**Comparison of crystals of space group P2 by shear modulus, bulk modulus, density and mean nearest-neighbour distance**

This entry collects 9 crystals of space group P2. For each one, the shear modulus, bulk modulus, density and mean nearest-neighbour distance were calculated with MACE-MPA-0, and the runs were done in MACE.

```json
[
  {"crystal": "BaCaAl7Ga", "shear modulus (GPa)": 22.3, "bulk modulus (GPa)": 51.5, "density (g/cm³)": 3.2, "mean nearest-neighbour distance (Å)": 2.8098},
  {"crystal": "Cu2AgPt", "shear modulus (GPa)": 44.5, "bulk modulus (GPa)": 143.1, "density (g/cm³)": 12.3, "mean nearest-neighbour distance (Å)": 2.6856},
  {"crystal": "NiCu3Ir4", "shear modulus (GPa)": 90.9, "bulk modulus (GPa)": 240.7, "density (g/cm³)": 16.0, "mean nearest-neighbour distance (Å)": 2.5963},
  {"crystal": "ZrMoSi4", "shear modulus (GPa)": 108.2, "bulk modulus (GPa)": 193.1, "density (g/cm³)": 5.5, "mean nearest-neighbour distance (Å)": 2.5804},
  {"crystal": "Zr2TiMoSi8", "shear modulus (GPa)": 97.9, "bulk modulus (GPa)": 168.2, "density (g/cm³)": 5.1, "mean nearest-neighbour distance (Å)": 2.5589},
  {"crystal": "Hf2Ti2CN", "shear modulus (GPa)": 90.3, "bulk modulus (GPa)": 171.2, "density (g/cm³)": 9.2, "mean nearest-neighbour distance (Å)": 2.1342},
  {"crystal": "InCu3O2", "shear modulus (GPa)": 7.7, "bulk modulus (GPa)": 54.9, "density (g/cm³)": 6.0, "mean nearest-neighbour distance (Å)": 1.9422},
  {"crystal": "ScTaNbAlO8", "shear modulus (GPa)": 70.3, "bulk modulus (GPa)": 184.2, "density (g/cm³)": 5.8, "mean nearest-neighbour distance (Å)": 1.9404},
  {"crystal": "MgZnW2O8", "shear modulus (GPa)": 60.2, "bulk modulus (GPa)": 130.6, "density (g/cm³)": 7.0, "mean nearest-neighbour distance (Å)": 1.9173}
]
```

Crystals with a higher shear modulus tend to have a higher bulk modulus as well, though the trend has exceptions. Compare Zr2TiMoSi8 with ScTaNbAlO8. The shear modulus is 97.9 GPa for Zr2TiMoSi8 and 70.3 GPa for ScTaNbAlO8, so Zr2TiMoSi8 has the higher shear modulus. Even so, its bulk modulus is lower: 168.2 GPa against 184.2 GPa. Of all entries, ZrMoSi4 has the highest shear modulus (108.2 GPa) and InCu3O2 has the lowest shear modulus (7.7 GPa).